### Results for point defects in crystals that contain nickel: maximum atomic spin moment, substitution energy and density of states near the Fermi level

For 10 point defects in crystals that contain nickel, the maximum atomic spin moment, substitution energy and density of states near the Fermi level were computed at the r2SCAN level with VASP. The table gives the results.

```
crystal     crystal structure                      defect  max. spin moment of an atom (μB)  substitution energy (eV)  DOS within 0.4 eV of the Fermi level (states/eV per atom)
ZnBe6Ni                  R-3m  Fe-doped, cell of 32 atoms                               2.3                     0.382                                                      0.224
Al4CoNi3               P4/mmm  Au-doped, cell of 64 atoms                               1.2                     1.069                                                      0.380
MgGaNi2               Heusler  Mn-doped, cell of 32 atoms                               3.7                    -0.310                                                      0.517
FeNi3              Cu3Au type  Pd-doped, cell of 32 atoms                               3.2                     0.782                                                      0.670
ScNi2             cubic Laves  Fe-doped, cell of 24 atoms                               2.7                     0.602                                                      0.729
InNi3              Cu3Au type  Au-doped, cell of 32 atoms                               0.4                     0.051                                                      0.772
FeNi4Pd2Pt               P4mm  Ir-doped, cell of 32 atoms                               3.3                     0.633                                                      0.927
AlNi7                   Fm-3m  Cd-doped, cell of 32 atoms                               0.8                     2.510                                                      1.013
Ni3Pt              Cu3Au type  Pd-doped, cell of 32 atoms                               0.9                     0.282                                                      1.156
Ni                        fcc  Cr-doped, cell of 27 atoms                               2.7                     0.301                                                      1.202
```

The substitution energy spans from -0.310 eV for Mn-doped MgGaNi2 to 2.510 eV for Cd-doped AlNi7. We find no clear link between the substitution energy and the maximum atomic spin moment for this set of crystals.

The defects are neutral, and their energies are for atoms exchanged with the pure elements.